## Worked example: minimum direct gap, mean nearest-neighbour distance, electron affinity and surface energy of films with (010) faces

Consider the 12 films with (010) faces in the table below, whose minimum direct gap, mean nearest-neighbour distance, electron affinity and surface energy have been obtained from PBEsol calculations run in GPAW.

| crystal | crystal structure | film | minimum direct gap (eV) | mean nearest-neighbour distance (Å) | electron affinity (eV) | surface energy (J/m²) |
|---|---|---|---|---|---|---|
| CsBaI3(010) | Pnma | 5.2 Å | 4.109 | 3.40 | 2.28 | 0.138 |
| CaCl2(010) | Pnnm | 19.2 Å | 5.268 | 2.69 | 2.63 | 0.279 |
| ZrO2(010) | Pnma | 4.0 Å | 4.790 | 1.95 | 2.65 | 0.552 |
| ZnCd3Se3S(010) | Cm | 4.2 Å | 2.316 | 2.41 | 3.66 | 0.270 |
| AlInP2(010) | Cm | 4.0 Å | 2.126 | 2.35 | 3.75 | 0.650 |
| Zn5HgTe6(010) | Cm | 19.5 Å | 1.180 | 2.62 | 3.86 | 0.331 |
| AlIn2Sb2P(010) | Imm2 | 4.4 Å | 0.593 | 2.57 | 4.00 | 0.475 |
| AlIn2As3(010) | Imm2 | 12.6 Å | 0.923 | 2.52 | 4.06 | 0.569 |
| GeSnTeSe(010) | Cm | 10.4 Å | 0.562 | 2.69 | 4.11 | 0.350 |
| LiAg2Br3(010) | Cmmm | 8.4 Å | 2.670 | 2.76 | 4.13 | 0.170 |
| RuP2(010) | Pnnm | 11.7 Å | 0.464 | 2.24 | 5.04 | 1.879 |
| Ge2SiN4(010) | P2_1/m | 4.6 Å | 0.570 | 1.75 | 5.53 | 2.460 |

The minimum direct gap is largest for CaCl2(010), at 5.268 eV, and smallest for RuP2(010), at 0.464 eV. Broadly speaking, the crystals with a larger electron affinity are those with a smaller minimum direct gap, though the link is a tendency rather than a rule.

One exception is LiAg2Br3(010) compared with Zn5HgTe6(010). Its electron affinity of 4.13 eV exceeds the 3.86 eV of Zn5HgTe6(010), while its minimum direct gap of 2.670 eV is larger than the 1.180 eV of Zn5HgTe6(010). A similar electron affinity does not guarantee a similar minimum direct gap. For GeSnTeSe(010) and LiAg2Br3(010) the electron affinity is 4.11 eV and 4.13 eV, but the minimum direct gap is 0.562 eV and 2.670 eV.